We consider here 9 crystals of space group C222 that contain phosphorus, whose band gap and lattice parameter c were computed with PBEsol in VASP 6.6.1 and are listed in the table that follows.

```
crystal      band gap (eV)   c (Å)
Zn3CdP8               0.79  4.2171
CdHgAs2P2             0.00  4.5830
Ga4B2SbAsP4           0.00  5.2198
Ga6AsP5               1.36  5.4722
Al6AsP5               1.32  5.5053
Al5InP6               1.49  5.5351
Al2Ga4As5P            1.05  5.6309
In6AsP5               0.41  5.9141
In3SbP2               0.00  6.1056
```

As far as these crystals are concerned, the band gap and the lattice parameter c seem to vary independently. The lattice parameter c ranges from 4.2171 Å for Zn3CdP8 to 6.1056 Å for In3SbP2. For the other crystals the mean lattice parameter c is 5.1047 Å, while for the 3 that contain indium it is 5.8516 Å.

The calculations leave open whether every crystal considered here can be produced, and certain of them are known only as hypothetical structures.